# Point defects in crystals that contain indium: change in volume per atom and distance to the site's neighbours

The table lists change in volume per atom and distance to the site's neighbours for 13 point defects in crystals that contain indium, calculated with optB88-vdW in SIESTA.

| crystal | crystal structure | defect | change in volume (%) | mean distance to neighbours (Å) |
|---|---|---|---|---|
| In4Sb3As | P-43m | Si-doped, cell of 32 atoms | -0.46 | 2.6515 |
| AlInSbP | Cm | Si-doped, cell of 24 atoms | 0.17 | 2.4861 |
| Ba2LiInO4 | P4/mmm | 25% La | 0.11 | 2.7891 |
| GaIn2Te3 | P-3m1 | 12.5% Sn | 0.97 | 3.1690 |
| GaIn3Sb4 | Cm | 12.5% S | -1.56 | 2.7089 |
| AlGa4In2Sb7 | R3m | 14.3% Se | -0.54 | 2.7138 |
| In2Pt | antifluorite | 12.5% Sn | 3.71 | 3.0355 |
| AlInCu | Amm2 | 25% Hg | -1.23 | 3.0900 |
| LiIn2Cu3 | P-3m1 | 16.7% Ag | 3.46 | 2.7859 |
| InAgSe2 | I-42d | 25% Zn | 0.08 | 2.5410 |
| AlInAs2 | P-4m2 | 25% Sn | 2.07 | 2.7367 |
| GaInF6 | R-3 | Cd-doped, cell of 32 atoms | 0.29 | 2.1957 |
| InF3 | R-3c | Pb-doped, cell of 32 atoms | 2.17 | 2.2846 |

No clear relation between change in volume per atom and distance to the site's neighbours is seen in this table.